Crystals that contain copper: calculated bulk modulus, elastic constant C11 and transverse speed of sound

The values in the table below are the bulk modulus, elastic constant C11 and transverse speed of sound of 18 crystals that contain copper, calculated with PET-OMat-S using UPET.

| crystal | structure | bulk modulus (GPa) | C11 (GPa) | transverse speed of sound (km/s) |
|---|---|---|---|---|
| Mg2AlCuTe4 | I-42m | 40.53 | 54.5 | 1.978 |
| CuAu3Sn4 | P-3m1 | 71.34 | 93.7 | 1.493 |
| CuSn2 | fluorite | 65.69 | 104.4 | 1.497 |
| Sc2Ga8Cu | P4/mmm | 71.74 | 114.5 | 2.230 |
| LiCu2H6 | P321 | 59.61 | 115.3 | 3.067 |
| Al2CuAsS2 | I-4m2 | 74.77 | 137.1 | 3.203 |
| SrCu2S2 | I4/mmm | 74.55 | 144.1 | 2.298 |
| In2Cu9Sn | P-3m1 | 107.51 | 165.8 | 1.891 |
| TiAlCu | I4mm | 122.65 | 168.0 | 3.386 |
| MgCuP | P6_3/mmc | 88.17 | 175.9 | 2.548 |
| Al2CuRh | Heusler | 151.57 | 178.8 | 2.739 |
| AlCoCu2 | R3m | 135.23 | 213.3 | 2.646 |
| Al3CuIr | P3m1 | 131.57 | 224.2 | 3.202 |
| Al3CuRu2 | P4/mmm | 160.82 | 267.3 | 3.616 |
| Cu3Mo2 | P4/nmm | 176.06 | 290.1 | 1.541 |
| Ni2CuRu | P-6m2 | 193.71 | 309.8 | 2.843 |
| CuAg2Ir3 | P3m1 | 188.48 | 347.6 | 2.112 |
| NiCuRu2 | R-3m | 218.60 | 392.4 | 3.133 |

No crystal in the table has an elastic constant C11 above that of NiCuRu2, which is 392.4 GPa, or below that of Mg2AlCuTe4, which is 54.5 GPa. The bulk modulus and the elastic constant C11 broadly go together here, so that a higher bulk modulus usually comes with a higher elastic constant C11. CuAu3Sn4 and LiCu2H6 go against the trend. With a bulk modulus of 71.34 GPa, CuAu3Sn4 lies above LiCu2H6 at 59.61 GPa, while its elastic constant C11 is lower, at 93.7 GPa against 115.3 GPa. The same happens with Al2CuRh and Al3CuIr. At 151.57 GPa, Al2CuRh has a higher bulk modulus than Al3CuIr (131.57 GPa), but its elastic constant C11 (178.8 GPa) is still lower than that of Al3CuIr (224.2 GPa). The 3 crystals that contain ruthenium have a mean elastic constant C11 of 323.2 GPa, while the others average 168.5 GPa.